Listed below are 11 crystals of space group Immm, each with its volume per atom and density, all calculated with SevenNet-0 as implemented in SevenNet.

```
crystal    volume per atom (Å³)  density (g/cm³)
Co4Ni                     10.87             8.99
Co4NiSi10                 12.94             4.92
Pb3Se2S                   29.08             7.72
Mg2ZnO3                    9.80             4.57
HfTiSi2O8                  9.82             5.78
CoNi2Si6                  13.20             4.82
Ti2NbCN2                  10.27             6.16
Co2MoB4                    8.29             7.36
Sn3SeS2                   25.95             5.32
AlFeF5                    12.28             3.43
Sr2CuO3                   14.91             5.32
```

Within this set, the highest density belongs to Co4Ni (8.99 g/cm³), while the lowest density is found for AlFeF5 (3.43 g/cm³). No clear relation between the density and the volume per atom is evident in this table. The density of a crystal equals its mean atomic mass divided by its volume per atom. With the mass in u and the volume in Å³, multiplying by 1.6605 gives the density in g/cm³.